## Crystals that contain iron: calculated Fermi velocity and maximum atomic spin moment

The table lists the Fermi velocity and maximum atomic spin moment of 10 crystals that contain iron, calculated with PBE in SIESTA 5.4.2. The mean atomic mass is not a calculated result but follows directly from the formula.

| crystal | structure | mean Fermi velocity (×10⁵ m/s) | mean atomic mass (u) | max. spin moment of an atom (μB) |
|---|---|---|---|---|
| FePd3 | Pmmm | 3.866 | 93.78 | 3.3 |
| Fe3Si | Fm-3m | 2.974 | 48.91 | 2.5 |
| FeB | Cmcm | 3.047 | 33.33 | 1.6 |
| FePt2 | I4/mmm | 5.410 | 148.67 | 3.0 |
| LiFePt2 | P4/mmm | 3.492 | 113.24 | 3.3 |
| Fe3Ni | Cu3Au type | 2.708 | 56.56 | 2.6 |
| MnFeNi2 | P4mm | 2.081 | 57.04 | 2.4 |
| MnFe3 | Cmmm | 2.981 | 55.62 | 2.3 |
| Fe2CoCu | Cmmm | 3.207 | 58.54 | 2.7 |
| Fe2NiPt | C2/m | 3.164 | 91.37 | 2.8 |

Among the 3 crystals that contain platinum, the maximum atomic spin moment averages 3.0 μB. Among the remaining crystals it averages 2.5 μB. The maximum atomic spin moment and the mean atomic mass tend to go up and down together across the table. FePt2 and FePd3 run against this trend. The mean atomic mass of FePt2 is higher (148.67 u versus 93.78 u), while its maximum atomic spin moment is smaller (3.0 μB versus 3.3 μB).